**Band gap and Young's modulus of crystals that contain arsenic**

The values below are calculated with PBE in the unnamed plane-wave code and cover the band gap and Young's modulus of 11 crystals that contain arsenic.

| crystal | structure | band gap (eV) | Young's modulus (GPa) |
|---|---|---|---|
| K4ZnAsP | R3m | 0.8 | 20 |
| K4Na2Al2AsP3 | Cm | 1.4 | 39 |
| InAs | zinc blende | 0.0 | 63 |
| GaInSbAs | I2_12_12_1 | 0.0 | 67 |
| AlGa2Sb2As | P3m1 | 0.0 | 76 |
| Al3In3Sb2AsP3 | Pmm2 | 0.0 | 77 |
| In6AsP5 | C222 | 0.3 | 77 |
| GaInAsP | I2_12_12_1 | 0.3 | 89 |
| Sn2AsP | P4/mmm | 0.0 | 91 |
| Al6As5P | P31m | 1.8 | 100 |
| V2MnCoAs2 | R3m | 0.2 | 215 |

Of all crystals listed, V2MnCoAs2 shows the highest Young's modulus, at 215 GPa, while K4ZnAsP shows the lowest, at 20 GPa. The Young's modulus and the band gap show no clear relation in this table.

PBE usually underestimates band gaps relative to measurement.